## Crystals with the fluorite structure: lattice parameter a, transverse speed of sound and density

For 7 crystals with the fluorite structure, the lattice parameter a, transverse speed of sound and density were calculated with r2SCAN+rVV10 using VASP. The results are given in the table.

```
crystal	a (Å)	transverse speed of sound (km/s)	density (g/cm³)
SrF2	5.773	2.9	4.34
ZrO2	5.082	4.3	6.24
CdF2	5.383	2.4	6.41
CeO2	5.422	3.4	7.17
PbF2	5.893	1.8	7.96
HgF2	5.541	1.5	9.32
HfO2	5.025	3.4	11.02
```

ZrO2 has the highest transverse speed of sound of all entries, 4.3 km/s, while HgF2 has the lowest transverse speed of sound, 1.5 km/s. The lattice parameter a tends to decrease as the transverse speed of sound increases: crystals whose transverse speed of sound is higher mostly have a smaller lattice parameter a. One deviation concerns SrF2 and CdF2: with 2.9 km/s against 2.4 km/s, SrF2 has the higher transverse speed of sound, yet its lattice parameter a, 5.773 Å, is larger than the 5.383 Å of CdF2. The mean transverse speed of sound is 3.7 km/s over the 3 entries that contain oxygen and 2.1 km/s over all other entries.